We calculated the effective electron mass, bulk modulus, elastic constant C11 and band gap of 16 crystals that contain magnesium with r2SCAN in VASP 6.6.1 and give the results in the table.

```json
[
  {"crystal": "MgPbP2 (I-42d)", "electron mass (mₑ)": 0.1, "bulk modulus (GPa)": 54.8, "C11 (GPa)": 75, "band gap (eV)": 0.751},
  {"crystal": "CaMgGe (half-Heusler)", "electron mass (mₑ)": 0.4, "bulk modulus (GPa)": 44.8, "C11 (GPa)": 103, "band gap (eV)": 0.943},
  {"crystal": "MgSiP2 (I-42d)", "electron mass (mₑ)": 0.3, "bulk modulus (GPa)": 80.0, "C11 (GPa)": 131, "band gap (eV)": 1.620},
  {"crystal": "MgCd5SeS5 (P31m)", "electron mass (mₑ)": 0.2, "bulk modulus (GPa)": 59.4, "C11 (GPa)": 83, "band gap (eV)": 1.835},
  {"crystal": "KMgScN2 (P-4m2)", "electron mass (mₑ)": 0.4, "bulk modulus (GPa)": 50.7, "C11 (GPa)": 134, "band gap (eV)": 1.883},
  {"crystal": "Mg2AlCuTe4 (I-42m)", "electron mass (mₑ)": 0.2, "bulk modulus (GPa)": 45.1, "C11 (GPa)": 59, "band gap (eV)": 1.949},
  {"crystal": "CsKMgSe2 (P-4m2)", "electron mass (mₑ)": 0.3, "bulk modulus (GPa)": 26.0, "C11 (GPa)": 35, "band gap (eV)": 2.027},
  {"crystal": "MgTiN2 (I-42d)", "electron mass (mₑ)": 0.8, "bulk modulus (GPa)": 152.9, "C11 (GPa)": 212, "band gap (eV)": 2.602},
  {"crystal": "Mg2AlCuS4 (I-42m)", "electron mass (mₑ)": 0.3, "bulk modulus (GPa)": 71.4, "C11 (GPa)": 91, "band gap (eV)": 2.627},
  {"crystal": "Mg4AsCl5 (P-62m)", "electron mass (mₑ)": 0.3, "bulk modulus (GPa)": 36.9, "C11 (GPa)": 49, "band gap (eV)": 3.191},
  {"crystal": "MgSe (wurtzite)", "electron mass (mₑ)": 0.2, "bulk modulus (GPa)": 50.4, "C11 (GPa)": 76, "band gap (eV)": 3.338},
  {"crystal": "Mg3Se2S (I-4m2)", "electron mass (mₑ)": 0.2, "bulk modulus (GPa)": 53.7, "C11 (GPa)": 86, "band gap (eV)": 3.470},
  {"crystal": "MgAl4CdO8 (F-43m)", "electron mass (mₑ)": 0.4, "bulk modulus (GPa)": 201.9, "C11 (GPa)": 269, "band gap (eV)": 4.332},
  {"crystal": "Mg4HfSiO8 (F-43m)", "electron mass (mₑ)": 0.4, "bulk modulus (GPa)": 167.6, "C11 (GPa)": 253, "band gap (eV)": 5.178},
  {"crystal": "MgO (rock salt)", "electron mass (mₑ)": 0.4, "bulk modulus (GPa)": 171.2, "C11 (GPa)": 321, "band gap (eV)": 5.728},
  {"crystal": "KMgF3 (cubic perovskite)", "electron mass (mₑ)": 0.5, "bulk modulus (GPa)": 80.8, "C11 (GPa)": 154, "band gap (eV)": 8.338}
]
```

No crystal here has an elastic constant C11 above that of MgO, which is 321 GPa, and none has one below that of CsKMgSe2, which is 35 GPa. Sorting by elastic constant C11 roughly sorts by bulk modulus as well, in the same direction. One case against the tendency: CaMgGe has an elastic constant C11 of 103 GPa and MgPbP2 one of 75 GPa, but the bulk modulus of CaMgGe (44.8 GPa) is lower than that of MgPbP2 (54.8 GPa). The tendency also breaks for KMgScN2 and MgCd5SeS5. The elastic constant C11 is higher for KMgScN2 (134 GPa) than for MgCd5SeS5 (83 GPa), yet the bulk modulus is lower for KMgScN2 (50.7 GPa) than for MgCd5SeS5 (59.4 GPa). The mean elastic constant C11 is 281 GPa for the 3 crystals that contain oxygen and 99 GPa for those that do not.